## Worked example: shortest interatomic distance, density and volume per atom of crystals that contain sodium

For 14 crystals that contain sodium, the shortest interatomic distance, density and volume per atom are given in the following table. The values were obtained from calculations with PBEsol in the unnamed code. The mean atomic mass in the table is not a result of the calculations. It follows directly from the formula.

| crystal | structure | shortest distance (Å) | density (g/cm³) | mean atomic mass (u) | volume per atom (Å³) |
|---|---|---|---|---|---|
| NaOH | Cmcm | 0.97 | 2.1 | 13.33 | 10.4 |
| NaWO3 | cubic perovskite | 1.94 | 7.3 | 50.97 | 11.6 |
| NaRhS2O8 | C2/m | 1.45 | 3.6 | 26.50 | 12.2 |
| NaNbO3 | cubic perovskite | 1.97 | 4.4 | 32.78 | 12.3 |
| NaFeAs | P4/nmm | 2.31 | 5.0 | 51.25 | 17.1 |
| Na2S | P-3m1 | 2.69 | 2.0 | 26.01 | 21.7 |
| NaCl | rock salt | 2.80 | 2.2 | 29.22 | 22.0 |
| NaYS2 | R-3m | 2.72 | 3.3 | 44.00 | 22.1 |
| NaCoBr3 | cubic perovskite | 2.48 | 4.3 | 64.33 | 24.5 |
| NaBr | rock salt | 2.96 | 3.3 | 51.45 | 26.0 |
| Na3Sb | P6_3/mmc | 3.07 | 2.7 | 47.68 | 28.9 |
| Na2Te | antifluorite | 3.14 | 3.0 | 57.86 | 31.7 |
| NaCuI3 | cubic perovskite | 2.71 | 4.9 | 93.45 | 31.9 |
| NaI | rock salt | 3.20 | 3.8 | 74.95 | 32.8 |

Of all crystals in the table, NaI has the largest volume per atom, 32.8 Å³, while NaOH has the smallest volume per atom, 10.4 Å³. When the crystals are compared in pairs, the one with the larger shortest interatomic distance usually also has the larger volume per atom.

An exception to this tendency is formed by NaBr and NaCuI3. The shortest interatomic distance of NaBr is larger (2.96 Å against 2.71 Å), yet its volume per atom (26.0 Å³) is smaller than that of NaCuI3 (31.9 Å³). For the 4 crystals that contain oxygen, the volume per atom averages 11.6 Å³. The remaining crystals average 25.9 Å³.